## Computed defect formation energy and maximum gap near the Fermi level of point defects in crystals that contain sulfur

Below are 8 point defects in crystals that contain sulfur with their defect formation energy and maximum gap near the Fermi level. The values were calculated with PBE+D3(BJ), using VASP.

```
crystal   crystal structure                                                                         defect  defect formation energy (eV)  max. gap near the Fermi level (eV)
GaInS2               P6_3mc  Ga-on-In antisite, +1.5% biaxial strain in the (0001) plane, cell of 32 atoms                        -0.299                                0.74
Se5S                     C2                                             Se-on-S antisite, cell of 36 atoms                         0.022                                0.63
ZnCdP2S6                 C2                                               S interstitial, cell of 31 atoms                         1.673                                1.61
Mo4SeS7                P3m1                                                   Se vacancy, cell of 47 atoms                         2.656                                0.23
W2SeS3                 Pmm2                                      S vacancy (site 1 of 3), cell of 23 atoms                         3.377                                0.59
SnS2              CdI2 type     S-on-Sn antisite, +1% biaxial strain in the (0001) plane, cell of 27 atoms                         3.707                                1.18
Al2SeS                  R3m                                                    S vacancy, cell of 27 atoms                         3.887                                1.10
ZrHf2S6                C2/m                                                   Hf vacancy, cell of 26 atoms                         7.189                                0.99
```

The defect formation energy is highest for the Hf vacancy in ZrHf2S6 (7.189 eV) and lowest for the Ga-on-In antisite in GaInS2 (-0.299 eV). The defect formation energy does not follow the maximum gap near the Fermi level in any clear way in this set.

All defects here are neutral. Their energies refer to atoms exchanged with the pure elements.